## A comparison of band gaps across crystals of space group R3 that contain oxygen

For this report I calculated the band gaps of 16 crystals of space group R3 that contain oxygen, using LDA in FLEUR MaX-R8.1, and the results are gathered in the table below. Prior to the calculations reported here, each structure was relaxed with PBEsol. Unlike the other columns, the mean atomic mass comes straight from the formula rather than from the calculations.

```
crystal,mean atomic mass (u),band gap (eV)
Y3AlO6,39.0,4.53
La5LuO9,67.6,3.82
La5YO9,61.8,3.80
Al3InO6,29.2,3.62
HfZn2SiO6,43.3,3.49
AlGa3O6,33.2,3.29
Al2GaInO6,33.5,3.16
ZrHfCd2O6,59.1,2.45
HfTiCd2O6,54.7,2.39
NaNb2AgO6,41.3,1.94
Na2BiSbO6,47.3,0.73
TiFe2PbO6,46.3,0.53
BaTiFe2O6,39.3,0.53
LiAuIr2O6,68.4,0.00
BaSrLaRuO6,56.1,0.00
Ti3VO6,29.1,0.00
```

If the table is split into the 4 crystals that contain aluminium and the remainder, the mean band gap is 3.65 eV for the first group and 1.64 eV for the second. In this table there is no clear relationship between the band gap and the mean atomic mass.

The calculations say nothing about whether all these crystals can be made, and a number of them exist only on paper.